Effective hole mass and minimum direct gap computed for crystals of space group P3m1

Calculations with LDA in CP2K 2026.2 give the effective hole mass and minimum direct gap of the 18 crystals of space group P3m1 shown in the table. These calculations start from structures relaxed with PBE. The mean atomic mass column is derived from the formula of each crystal, not calculated.

| crystal | hole mass (mₑ) | minimum direct gap (eV) | mean atomic mass (u) |
|---|---|---|---|
| ZnPb2Te2S | 0.5 | 0.78 | 127.8 |
| Cd2SeS | 0.2 | 0.34 | 84.0 |
| Zn2Cd4Se3S3 | 0.2 | 0.32 | 76.1 |
| Mg2ZnTe2S | 0.3 | 0.35 | 66.9 |
| Mg8TeSe3S4 | 0.4 | 0.91 | 42.9 |
| MgZn2CdO4 | 0.4 | 0.31 | 41.4 |
| VGaC2 | 0.7 | 1.19 | 36.2 |
| YAlN2 | 2.0 | 2.41 | 36.0 |
| Mg3Zn2CdO6 | 1.0 | 0.70 | 34.3 |
| AlGaBP3 | 0.3 | 0.71 | 33.4 |
| Zr3Si5C8 | 0.3 | 0.76 | 31.9 |
| Al4InBN6 | 0.7 | 1.33 | 26.5 |
| Al3InB2N6 | 0.7 | 1.08 | 25.1 |
| Al2GaBN4 | 0.8 | 3.46 | 23.8 |
| Al7GaN8 | 0.8 | 3.40 | 23.2 |
| YAl3B2N6 | 0.8 | 2.51 | 23.0 |
| ScAl2BN4 | 1.0 | 2.26 | 20.7 |
| B3P2N | 0.4 | 0.70 | 18.1 |

In general, the larger the minimum direct gap, the larger the effective hole mass, although the trend is not strict. Compare VGaC2 and Mg3Zn2CdO6: the minimum direct gap is 1.19 eV for VGaC2 and 0.70 eV for Mg3Zn2CdO6, so VGaC2 has the larger minimum direct gap. Its effective hole mass, however, is smaller: 0.7 mₑ against 1.0 mₑ.

Another counterexample follows from the values for Mg2ZnTe2S and MgZn2CdO4. The minimum direct gap is 0.35 eV for Mg2ZnTe2S and 0.31 eV for MgZn2CdO4, and the effective hole mass is 0.3 mₑ for Mg2ZnTe2S and 0.4 mₑ for MgZn2CdO4, so Mg2ZnTe2S has the larger minimum direct gap but its effective hole mass is smaller. At one end of the minimum direct gap range stands Al2GaBN4 with 3.46 eV. At the other end stands MgZn2CdO4 with 0.31 eV.